**Calculated bulk modulus, mean nearest-neighbour distance, Young's modulus and longitudinal speed of sound of crystals that contain cadmium**

I calculated the bulk modulus, mean nearest-neighbour distance, Young's modulus and longitudinal speed of sound of 8 crystals that contain cadmium with MACE-MPA-0, using MACE, and collect the results in the table below.

```
crystal        structure  bulk modulus (GPa)  mean nearest-neighbour distance (Å)  Young's modulus (GPa)  longitudinal speed of sound (km/s)
Cd4SiGeSn2O12        R-3                 173                                1.969                    206                                 6.2
Cd2SnO4             Pbam                 136                                2.162                    119                                 5.1
Zn5CdTeS5           P3m1                  57                                2.407                     54                                 4.3
CdZnS2             I-42d                  59                                2.416                     62                                 4.5
MgZnCd2Se4           I-4                  44                                2.562                     44                                 3.7
Mg3CdTe3S           Pmm2                  39                                2.675                     38                                 3.9
Mg4CdHgAs4            Pm                  49                                2.729                     35                                 3.5
CdSnSb2            I-42d                  40                                2.857                     32                                 3.2
```

As a rule, though not without exception, a crystal with a larger mean nearest-neighbour distance has a lower Young's modulus here. This does not hold for CdZnS2 and Zn5CdTeS5. Although CdZnS2 has the larger mean nearest-neighbour distance (2.416 Å against 2.407 Å), its Young's modulus (62 GPa) is higher than that of Zn5CdTeS5 (54 GPa). Of the crystals in the table, CdSnSb2 has the largest mean nearest-neighbour distance, 2.857 Å, and Cd4SiGeSn2O12 has the smallest, 1.969 Å.